We calculated the maximum atomic spin moment and density of states near the Fermi level of 11 films with (001) faces at the LDA level with VASP. The values are listed in the table below. The crystal structures had previously been relaxed with PBEsol.

| crystal | crystal structure | film | max. spin moment of an atom (μB) | DOS within 0.2 eV of the Fermi level (states/eV per atom) |
|---|---|---|---|---|
| Fe4Co(001) | I4/mmm | 21.1 Å | 2.767 | 1.1 |
| MnGe(001) | P2_13 | 4.7 Å | 2.646 | 0.8 |
| FeB(001) | Pnma | 4.0 Å | 2.213 | 0.6 |
| AlIn2Fe4(001) | – | 10 Å, In at the surface | 2.143 | 0.9 |
| RbFeS2(001) | C2/c | 4.8 Å | 2.137 | 0.9 |
| Co2Rh(001) | Immm | 15.4 Å | 1.667 | 1.7 |
| AlCoRu(001) | Cmcm | 10.6 Å | 1.392 | 1.3 |
| AlCo(001) | P2_13 | 9.1 Å | 0.693 | 1.0 |
| Ni3Cu2O5(001) | – | 10 Å, Cu at the surface | 0.344 | 0.7 |
| Ti4VSi3(001) | – | 10 Å, V at the surface | 0.278 | 1.0 |
| Al3Fe2(001) | I4/mmm | 14.2 Å | 0.000 | 0.8 |

We find no consistent trend linking the density of states near the Fermi level to the maximum atomic spin moment among the entries listed. Fe4Co(001) shows the largest maximum atomic spin moment of all entries, 2.767 μB. At the other end of the range lies Al3Fe2(001), with 0.000 μB.